6 crystals that contain silver listed. Their formation energy and degree of spin polarisation near the Fermi level were calculated with PBEsol, run in ABINIT.

```
crystal     structure  formation energy (eV/atom)  degree of spin polarisation (%)
Ag3Ru            Cmmm                      0.3655                             8.57
Mn2GaAgTe4      I-42m                     -0.0523                            10.19
MnAg2Sn       Heusler                      0.1749                            33.81
TiAgPt2        P4/mmm                     -0.4965                            45.62
CoAg3            Cmmm                      0.3021                            62.23
CoAgAu2          C2/m                      0.2306                            70.46
```

Largest value of degree of spin polarisation near the Fermi level is for CoAgAu2 (70.46 %). Smallest is for Ag3Ru (8.57 %). In this table, formation energy does not track degree of spin polarisation near the Fermi level in any visible way.